**Calculated transverse speed of sound, bulk modulus, lattice parameter a and degree of spin polarisation near the Fermi level for crystals of the Cu3Au type**

For this part of the report, 7 crystals of the Cu3Au type were calculated with r2SCAN in VASP, and their transverse speed of sound, bulk modulus, lattice parameter a and degree of spin polarisation near the Fermi level are given in the table.

| crystal | transverse speed of sound (km/s) | bulk modulus (GPa) | a (Å) | degree of spin polarisation (%) |
|---|---|---|---|---|
| ScNi3 | 3.261 | 160.8 | 3.68 | 73.9 |
| Co3Ni | 3.152 | 213.7 | 3.50 | 67.2 |
| Co3Au | 2.664 | 182.4 | 3.70 | 60.5 |
| FeCo3 | 2.806 | 200.6 | 3.54 | 57.9 |
| Fe3As | 2.925 | 159.1 | 3.71 | 20.7 |
| Mn3Si | 3.871 | 63.2 | 3.69 | 11.4 |
| Fe3Ge | 3.001 | 161.0 | 3.67 | 6.7 |

When the crystals were compared, those with a higher bulk modulus mostly had a smaller lattice parameter a. An exception to this was Co3Au: its bulk modulus (182.4 GPa) was higher than that of ScNi3 (160.8 GPa), but its lattice parameter a (3.70 Å) was larger than that of ScNi3 (3.68 Å). Of all the crystals in the table, Co3Ni had the highest bulk modulus (213.7 GPa), and Mn3Si had the lowest bulk modulus (63.2 GPa). Averaged over the 3 crystals that contain cobalt, the bulk modulus was 198.9 GPa. For the other crystals it was 136.0 GPa.